### Films that contain oxygen compared by band gap and electron affinity

The table below lists the band gap and electron affinity of 15 films that contain oxygen, all calculated with PBEsol in VASP.

```
crystal          crystal structure                     film  band gap (eV)  electron affinity (eV)
ZrO2(010)                   P2_1/c                    7.8 Å            2.1                    1.53
YNbO4(110)                    C2/c                    9.5 Å            3.4                    1.95
Y2HfGeO7(010)                   Cm                    9.3 Å            3.7                    2.08
Mg5Zn2O7(001)                 C2/m                   13.2 Å            2.0                    2.51
Mg4ZnO5(001)                  Immm                   22.4 Å            1.9                    2.73
ZrHfO4(100)                  I-4m2                    6.0 Å            3.6                    2.89
TeO2(001)                 P4_12_12                    7.4 Å            3.3                    2.90
Ca2Ti2MnO8(110)               C2/m                    5.2 Å            1.6                    3.74
MgWO4(110)                I4_1/amd                    4.8 Å            3.6                    3.83
HfTiO4(100)                   C2/m                   10.0 Å            2.0                    4.06
In2O3(001)                    C2/c                    5.3 Å            1.5                    5.20
GaIn3O6(0001)                    –  10 Å, Ga at the surface            1.7                    5.38
CrO2(001)                 P4_2/mnm                    5.8 Å            0.6                    5.60
HfSnO4(100)                   Cmmm                   10.2 Å            1.1                    6.18
Sn3PbO8(010)                  Cmmm                   10.3 Å            0.3                    6.90
```

As a rule of thumb, the electron affinity runs against the band gap here. A crystal whose band gap is larger mostly has an electron affinity that is smaller. One exception is MgWO4(110). Its band gap of 3.6 eV is larger than the 2.0 eV of Mg5Zn2O7(001), but its electron affinity, at 3.83 eV, is larger than that of Mg5Zn2O7(001), at 2.51 eV.